### Distance to the site's neighbours and change in volume per atom across a set of point defects in crystals that contain indium

Calculated with PBE in Quantum ESPRESSO, the distance to the site's neighbours and change in volume per atom of 9 point defects in crystals that contain indium are collected in the table below.

```
crystal	crystal structure	defect	mean distance to neighbours (Å)	change in volume (%)
Sc3InN	Pm-3m	25% Pb	3.18	0.256
Cs2NaInF6	Fm-3m	K-doped, cell of 40 atoms	2.51	3.498
AlGa2In3N6	Cm	C-doped, cell of 36 atoms	2.05	0.638
In2Cu2Se3S	C2	16.7% As	2.50	-0.114
Al2GaInO6	R3	Si-doped, cell of 40 atoms	1.83	-0.192
In4Sb3P	P-43m	25% Zn	2.62	-6.480
GaIn3N4	P-43m	6.25% C	2.14	0.565
Sc2InN3	I4/mmm	O-doped, cell of 30 atoms	2.35	0.002
In2CS	P3m1	25% Sn, +1% biaxial strain in the (0001) plane	2.21	1.726
```

No clear link between the change in volume per atom and the distance to the site's neighbours appears among these crystals. The distance to the site's neighbours ranges from 1.83 Å for Si-doped Al2GaInO6 to 3.18 Å for Sc3InN with 25% Pb. The 3 crystals that contain gallium have a mean distance to the site's neighbours of 2.01 Å, the others one of 2.56 Å.